Computed defect formation energy and gap between filled and empty levels for point defects in crystals that contain magnesium

The table below lists the defect formation energy and gap between filled and empty levels of 8 point defects in crystals that contain magnesium. All values were calculated with r2SCAN in the unnamed plane-wave code.

```
crystal,crystal structure,defect,defect formation energy (eV),gap between filled and empty levels (eV)
MgZnCd2S4,Pm,"Cd-on-Zn antisite, cell of 32 atoms",0.18,2.2
Mg2SeS,R3m,"Se-on-S antisite (site 2 of 2), cell of 32 atoms",0.38,3.5
Mg2ZnCdO4,P3m1,"Zn interstitial, cell of 33 atoms",2.26,0.7
KMgScN2,P-4m2,"Mg vacancy, cell of 39 atoms",4.75,0.0
MgZnO2,Cm,"O vacancy (site 5 of 8), cell of 31 atoms",5.24,2.0
MgS,P3m1,"Mg vacancy (site 6 of 8), cell of 63 atoms",6.37,0.4
Ba3MgTaNbO9,P3m1,"Ba vacancy (site 1 of 3), cell of 29 atoms",10.01,0.0
MgF2,rutile,"Mg vacancy, cell of 23 atoms",14.00,0.0
```

On the whole, the defect formation energy decreased as the gap between filled and empty levels increased, so that crystals with a larger gap between filled and empty levels mostly had a lower defect formation energy. A comparison of the Mg vacancy in MgS and the Mg vacancy in KMgScN2 gave a contrary result: the Mg vacancy in MgS had a larger gap between filled and empty levels (0.4 eV, against 0.0 eV for the Mg vacancy in KMgScN2), but its defect formation energy was higher (6.37 eV, against 4.75 eV). The defects carried no charge, and their energies were referenced to the pure elements as the source and sink of atoms.